Below are 10 crystals of space group P3m1. Their volume per atom and formation energy were computed at the PBEsol level with VASP 6.6.1. The mean atomic masses require no calculation. They are taken from the formulas.

| crystal | mean atomic mass (u) | volume per atom (Å³) | formation energy (eV/atom) |
|---|---|---|---|
| LaAl3O6 | 31.59 | 11.634 | -2.7313 |
| Al3AsPN | 33.47 | 17.563 | -0.4967 |
| ScCdCuO3 | 44.82 | 11.557 | -1.7595 |
| V2Ni6Si3Ge | 50.91 | 11.493 | -0.4087 |
| WSnC2 | 81.64 | 14.264 | 0.8078 |
| Ga3In3Sb2As4 | 91.40 | 27.482 | -0.1506 |
| In3CuAg | 103.18 | 20.652 | 0.0344 |
| CoCuAgBi | 109.83 | 17.465 | 0.5611 |
| MgZn2Pb3Te6 | 128.52 | 36.227 | -0.3082 |
| In2AgAu | 133.62 | 20.656 | 0.0232 |

Next we compare the formation energy with the mean atomic mass. Crystals with a higher formation energy mostly have a higher mean atomic mass as well. An exception to the trend: WSnC2 has a higher formation energy than MgZn2Pb3Te6 (0.8078 eV/atom against -0.3082 eV/atom), but a lower mean atomic mass (81.64 u against 128.52 u).